Calculated Poisson's ratio, volume per atom and formation energy for crystals of space group Fdd2

Calculations with PET-MAD-S 1.6 in UPET 0.3.1 supplied the Poisson's ratio, volume per atom and formation energy shown for the 7 crystals of space group Fdd2 in this table.

```
crystal  Poisson's ratio  volume per atom (Å³)  formation energy (eV/atom)
ZrHfN2            0.1959                 11.78                      -1.950
MoSiGe            0.2029                 14.11                      -0.224
HfSiGe            0.2144                 16.85                      -0.443
In2TeS            0.2509                 29.45                      -0.544
TiWSn4            0.2736                 21.22                       0.042
HfP2S6            0.2836                 27.52                      -0.839
ZrP2S6            0.3162                 27.98                      -0.837
```

The volume per atom and the Poisson's ratio move largely in step, and a higher Poisson's ratio is found mostly among the crystals whose volume per atom is larger. Not every pair follows it, however. For In2TeS the volume per atom is 29.45 Å³ and for HfP2S6 it is 27.52 Å³, so In2TeS has the larger volume per atom, but its Poisson's ratio of 0.2509 is lower than the 0.2836 found for HfP2S6.